This table covers 10 point defects in crystals that contain arsenic. It gives their maximum shift of a host atom, outward shift of the neighbours and defect formation energy, calculated with MACE-MPA-0+D3(BJ). The program was MACE.

```
crystal       crystal structure                                                       defect  max. shift of a host atom (Å)  mean outward shift of neighbours (Å)  defect formation energy (eV)
Sr3As2O8                   R-3m                    O vacancy (2-fold site), cell of 51 atoms                           0.30                                -0.295                          3.04
Ga3As2P                    P3m1                                  P vacancy, cell of 23 atoms                           0.87                                -0.380                          2.68
InAs                zinc blende                                 In vacancy, cell of 31 atoms                           0.33                                -0.329                          1.50
Al2BAs3                    P3m1            As-on-Al antisite (site 2 of 2), cell of 24 atoms                           0.13                                 0.055                          1.45
Ga5Sb2As2P                  R3m            As-on-Ga antisite (site 3 of 5), cell of 30 atoms                           0.10                                 0.070                          1.21
Ga3In3Sb2As4                 Cm            Ga-on-As antisite (site 4 of 4), cell of 24 atoms                           0.10                                -0.048                          0.99
Al3In2Sb3As2                 Cm  Al-on-In antisite (next to 1 As and 3 Sb), cell of 30 atoms                           0.16                                -0.144                         -0.19
Al2GaAs3                  I-4m2                          Al-on-Ga antisite, cell of 30 atoms                           0.01                                -0.013                         -0.21
In5Sb2As3                   R3m            As-on-Sb antisite (site 1 of 2), cell of 30 atoms                           0.14                                -0.132                         -0.36
Ga4In3As7                   R3m            Ga-on-In antisite (site 2 of 3), cell of 42 atoms                           0.16                                -0.133                         -0.37
```

The outward shift of the neighbours ranges from -0.380 Å for the P vacancy in Ga3As2P to 0.070 Å for the As-on-Ga antisite in Ga5Sb2As2P. The maximum shift of a host atom and the outward shift of the neighbours tend to move in opposite directions. A larger maximum shift of a host atom usually comes with a smaller outward shift of the neighbours.

Compare the As-on-Al antisite in Al2BAs3 and the Ga-on-As antisite in Ga3In3Sb2As4. The maximum shift of a host atom of the As-on-Al antisite in Al2BAs3 is larger: 0.13 Å against 0.10 Å. But its outward shift of the neighbours is larger: 0.055 Å against -0.048 Å. For the 3 crystals that contain aluminium, the outward shift of the neighbours averages -0.034 Å. The remaining crystals average -0.178 Å.